### Crystals of three elements: calculated Young's modulus and density

Listed below are the calculated Young's modulus and density of 11 crystals of three elements. All values come from PET-OMAD-S calculations carried out in UPET 0.3.1.

```
crystal   structure  Young's modulus (GPa)  density (g/cm³)
Cu2HgBr4      I-42m                   16.6            5.787
Mg6HgTe7        R3m                   25.6            4.387
SiPb2C           Cm                   41.0            8.838
AlIn3Sb4      P-4m2                   54.8            5.381
Ga3AlAs4      Pm-3m                   68.1            6.007
Ga2SbAs        P3m1                   74.6            5.459
TiTaMo2      P4/mmm                   91.7           11.029
Co2IrSi3     P4/mmm                  149.8            9.652
Ta6AlSb        Pm-3                  209.0           14.598
HfMoSi         Ima2                  225.8           10.424
NbIr6Mo       P-6m2                  456.0           19.353
```

Crystals with a higher Young's modulus tend to have a higher density as well. One exception concerns Ga2SbAs and SiPb2C. The Young's modulus is higher for Ga2SbAs (74.6 GPa) than for SiPb2C (41.0 GPa), while the density of Ga2SbAs, at 5.459 g/cm³, is lower than that of SiPb2C, at 8.838 g/cm³. A further exception is AlIn3Sb4. Its Young's modulus of 54.8 GPa is higher than the 16.6 GPa of Cu2HgBr4, yet its density, 5.381 g/cm³, is lower than that of Cu2HgBr4 (5.787 g/cm³). For the 3 crystals that contain molybdenum, the Young's modulus averages 257.8 GPa. The other crystals average 79.9 GPa.